Calculated maximum zone-centre phonon frequency without LO shift, minimum optical phonon frequency and mean nearest-neighbour distance of crystals of space group P6_3/mmc

The table lists the maximum zone-centre phonon frequency without LO shift, minimum optical phonon frequency and mean nearest-neighbour distance of 18 crystals of space group P6_3/mmc, calculated with MACE-MPA-0 in MACE.

```
crystal   max. phonon at Γ, no LO shift (cm⁻¹)  min. optical phonon at Γ (cm⁻¹)  mean nearest-neighbour distance (Å)
Na2Pt                                      216                           -35.92                                 2.92
RbLiTe2                                    199                           -32.12                                 3.11
CoIrGe                                     266                            67.84                                 2.48
YN                                         406                           126.16                                 2.33
KPbAs                                      111                           -51.14                                 3.17
In2Cd2O5                                   546                            20.72                                 2.19
CdAuSn                                     121                            17.89                                 2.96
Na3Sb                                      188                            45.30                                 3.12
LiH                                        930                           306.95                                 1.88
V3AlC2                                     599                            80.14                                 2.13
LiNbO2                                     535                            62.98                                 2.17
Sr3BAsO3                                  1193                            63.06                                 2.06
BaZrSe3                                    233                           -46.26                                 2.89
InCoCu                                     218                           -31.75                                 2.56
Li3Bi                                      368                            40.03                                 2.76
V2InN                                      392                            40.66                                 2.22
InC                                        300                           -42.60                                 2.26
Zr3C2                                      574                           -36.06                                 2.28
```

As a rule, the mean nearest-neighbour distance is smaller for the crystals whose maximum zone-centre phonon frequency without LO shift is higher. YN departs from the tendency relative to InC: a higher maximum zone-centre phonon frequency without LO shift (406 cm⁻¹ against 300 cm⁻¹) with a larger mean nearest-neighbour distance (2.33 Å against 2.26 Å). The comparison of Li3Bi with CoIrGe gives another exception. The values of maximum zone-centre phonon frequency without LO shift are 368 cm⁻¹ for Li3Bi and 266 cm⁻¹ for CoIrGe, and those of mean nearest-neighbour distance are 2.76 Å and 2.48 Å. The maximum zone-centre phonon frequency without LO shift of Li3Bi is thus higher, while its mean nearest-neighbour distance is larger. The mean nearest-neighbour distance is largest for KPbAs, at 3.17 Å, and smallest for LiH, at 1.88 Å. Convention for the table: an imaginary phonon frequency is reported as a negative number. Its presence means the structure, in this form, is not stable.